The 8 sheets that contain tellurium in this table are compared by electron affinity and band gap. The calculations used LDA and were run in GPAW 26.7.0. All calculations used structures previously relaxed with rev-vdW-DF2.

```
crystal                             form  electron affinity (eV)  band gap (eV)
PbBi2Te4            parallel, Te over Bi                   4.683          0.665
GeSnTeSe                        4 layers                   4.330          0.570
Sn4TeSe2S                       2 layers                   3.985          0.375
GeSnTe2                     single layer                   3.914          0.765
Sn2TeSe                         2 layers                   3.897          0.607
WTe2       turned 180°, Te over a hollow                   3.891          1.075
Ge4TeSe3                    single layer                   3.712          0.989
WTeSe                       single layer                   3.559          1.371
```

Of the crystals listed, PbBi2Te4 has the largest electron affinity, 4.683 eV, and WTeSe has the smallest, 3.559 eV. With some exceptions, the crystals with larger band gaps are those with smaller electron affinities. PbBi2Te4 and Sn4TeSe2S run against this tendency. Although the band gap of PbBi2Te4 is larger, 0.665 eV as against 0.375 eV, its electron affinity (4.683 eV) is larger than that of Sn4TeSe2S (3.985 eV).